**Density of states near the Fermi level, maximum atomic spin moment and degree of spin polarisation near the Fermi level across a set of crystals that contain titanium**

Using AM05 in SIESTA 5.4.2, density of states near the Fermi level, maximum atomic spin moment and degree of spin polarisation near the Fermi level were calculated for 7 crystals that contain titanium, and the table gives the results. All structures come from an earlier relaxation with PBEsol, a different method. The mean atomic mass is not a result of the calculations but follows directly from the formula.

| crystal | structure | DOS within 0.2 eV of the Fermi level (states/eV per atom) | max. spin moment of an atom (μB) | mean atomic mass (u) | degree of spin polarisation (%) |
|---|---|---|---|---|---|
| Ti2V2Mn2FeCo | P4mm | 0.7 | 0.2 | 53 | 8.20 |
| TiNbO4 | I-4m2 | 0.6 | 0.4 | 34 | 51.82 |
| Ti3Co2Cu2 | I4/mmm | 0.9 | 0.4 | 56 | 30.27 |
| TiVO4 | Cmmm | 0.5 | 0.9 | 27 | 96.41 |
| TiOF | R-3m | 0.7 | 0.9 | 28 | 91.87 |
| TiMnGa2 | Cmmm | 0.7 | 2.4 | 61 | 4.41 |
| TiCr2S4 | C2/m | 0.5 | 2.6 | 40 | 26.78 |

A tendency is clear: where the mean atomic mass is higher, the degree of spin polarisation near the Fermi level is mostly lower. Compare Ti3Co2Cu2 with Ti2V2Mn2FeCo: Ti3Co2Cu2 has the higher mean atomic mass, 56 u against 53 u, and still its degree of spin polarisation near the Fermi level (30.27 %) is higher than that of Ti2V2Mn2FeCo (8.20 %). Looking at the degree of spin polarisation near the Fermi level alone, the range runs from 4.41 % for TiMnGa2 to 96.41 % for TiVO4. The 3 crystals that contain oxygen have a mean degree of spin polarisation near the Fermi level of 80.03 %, the others one of 17.41 %.